### Table of band gap and effective electron mass for crystals that contain arsenic

The table lists the band gap and effective electron mass of 13 crystals that contain arsenic, as calculated with SCAN in VASP. The crystal structures had been relaxed beforehand with PBE.

| crystal | band gap (eV) | electron mass (mₑ) |
|---|---|---|
| Au2AsPO8 (C2) | 2.183 | 2.98 |
| Al2SbAs (R3m) | 0.681 | 0.11 |
| Al3Ga3Sb2As4 (Cm) | 0.661 | 0.06 |
| In4AsP3 (Cm) | 0.444 | 0.03 |
| AlBSbAs (P3m1) | 0.776 | 0.25 |
| Al5GaIn6As2P10 (P1) | 1.458 | 0.13 |
| Au2BiAsO8 (C2) | 1.327 | 1.43 |
| Al2AsP (R3m) | 1.722 | 0.33 |
| Al4SbAs3 (P-43m) | 1.039 | 0.17 |
| Mg6BiSbAs2 (Fmm2) | 0.366 | 0.10 |
| Ca2Mg4Bi3As (Cm) | 0.669 | 0.07 |
| Al3Ga4As7 (R3m) | 0.834 | 0.06 |
| AlGa2In3AsP5 (P1) | 1.036 | 0.10 |

In general, the effective electron mass is larger where the band gap is larger. Not all crystals follow this pattern. For Al3Ga4As7, the band gap is 0.834 eV and thus larger than the 0.366 eV of Mg6BiSbAs2, while the effective electron mass of Al3Ga4As7 (0.06 mₑ) is smaller than that of Mg6BiSbAs2 (0.10 mₑ). Au2AsPO8 shows the largest effective electron mass of the table and In4AsP3 the smallest.